# Table of Poisson's ratio, volume per atom, longitudinal speed of sound and bulk modulus, crystals of space group Fmmm

Calculated values of Poisson's ratio, volume per atom, longitudinal speed of sound and bulk modulus for 16 crystals of space group Fmmm follow. Method: MACE-MPA-0. Program: MACE.

```
crystal        Poisson's ratio  volume per atom (Å³)  longitudinal speed of sound (km/s)  bulk modulus (GPa)
CoNiB                   0.3061                  8.68                                 6.9                 242
ZrSi4GeSn2O16           0.2722                 10.11                                 8.3                 214
FeCo7Ni8                0.2814                 11.02                                 6.5                 219
NiCu3O4                 0.3884                 11.04                                 5.4                 130
Mn2Fe3                  0.1982                 11.18                                 5.0                 102
MnFe4Co6Ni4Pd           0.2888                 11.65                                 5.6                 163
FeNi8Pt7                0.3280                 13.21                                 4.8                 222
Ta2Al9W                 0.2346                 14.96                                 6.4                 161
Ta2VAl9                 0.2269                 15.01                                 6.9                 151
AlW2                    0.3415                 15.45                                 4.9                 235
AgW2                    0.3782                 16.43                                 3.6                 155
ScTaFe                  0.3738                 16.59                                 4.4                 130
Pd3PtS4                 0.3904                 19.28                                 4.4                 103
Ba2Hf2S3O3              0.2504                 19.80                                 5.0                  91
K5Sr2P3                 0.2458                 33.00                                 4.1                  21
Cs3Rb3Br2O2             0.2635                 37.08                                 3.0                  19
```

The largest volume per atom belongs to Cs3Rb3Br2O2, at 37.08 Å³. The smallest volume per atom belongs to CoNiB, at 8.68 Å³. A higher longitudinal speed of sound mostly goes with a smaller volume per atom in this table. Ta2VAl9 has a higher longitudinal speed of sound than NiCu3O4 (6.9 km/s against 5.4 km/s). Its volume per atom is nevertheless larger: 15.01 Å³ against 11.04 Å³.